## Crystals of space group Cm: band gap and effective hole mass

The calculations used PBE as implemented in SIESTA. They were carried out for 13 crystals of space group Cm. The table gives the resulting band gap and effective hole mass. The calculations used structures relaxed earlier with r2SCAN. The mean atomic mass depends only on the formula. It is not an output of the calculations.

| crystal | band gap (eV) | mean atomic mass (u) | hole mass (mₑ) |
|---|---|---|---|
| Hf2Si2SO7 | 3.36 | 46.43 | 1.6 |
| La3AlO6 | 3.06 | 53.97 | 2.3 |
| Ta3SbN4O4 | 2.16 | 65.39 | 1.1 |
| Si4GeSn2PbO16 | 1.43 | 36.90 | 1.6 |
| Sc3AlIn3N7 | 1.32 | 43.17 | 0.7 |
| Al4GaSb4As | 0.88 | 73.96 | 0.3 |
| MgGe2SnN4 | 0.85 | 43.04 | 0.8 |
| Al5InSb5As | 0.69 | 77.79 | 0.2 |
| MgCd3HgSe5 | 0.65 | 95.70 | 0.2 |
| Cd2HgSeS2 | 0.51 | 94.75 | 0.2 |
| ZnCd3HgSe5 | 0.41 | 99.81 | 0.1 |
| Si9Ge2Sn | 0.35 | 43.06 | 0.2 |
| Si14GeSn | 0.30 | 36.53 | 0.2 |

Crystals with a larger band gap mostly have a larger effective hole mass as well. An exception appears with ZnCd3HgSe5 and Si14GeSn. With 0.41 eV, ZnCd3HgSe5 has the larger band gap, while Si14GeSn has 0.30 eV. The effective hole mass of ZnCd3HgSe5, 0.1 mₑ, is smaller than the 0.2 mₑ of Si14GeSn. Split the table into the 4 crystals that contain oxygen and the others. The mean effective hole mass is 1.6 mₑ in the first group. It is 0.3 mₑ in the second.